Using VASP 6.6.1 at the SCAN level, we computed the volume per atom and maximum atomic spin moment of 8 crystals that contain oxygen. The table collects these results.

```
crystal           structure  volume per atom (Å³)  max. spin moment of an atom (μB)
BaRuO3     cubic perovskite                12.920                             1.381
Pr2V2O7               Fd-3m                12.042                             1.840
Sr2CrWO6             P4/mmm                12.115                             2.662
Sr2NiWO6              Fm-3m                12.198                             1.693
NbVO4                 P-4m2                 9.961                             1.844
Ba2LaIrO6               R-3                15.652                             1.193
LiCrO2                 C2/m                 8.677                             2.771
CrO                P4_2/mmc                11.501                             3.352
```

Of the crystals in the table, Ba2LaIrO6 has the largest volume per atom, 15.652 Å³, and LiCrO2 has the smallest, 8.677 Å³. Compare the maximum atomic spin moment with the volume per atom: where the first is larger, the second is usually smaller. Compare Sr2CrWO6 with Pr2V2O7. Although Sr2CrWO6 has the larger maximum atomic spin moment of the two (2.662 μB against 1.840 μB), its volume per atom of 12.115 Å³ is larger than the 12.042 Å³ of Pr2V2O7. Averaged over the 3 crystals that contain chromium, the volume per atom is 10.764 Å³. For the remaining crystals the average is 12.555 Å³.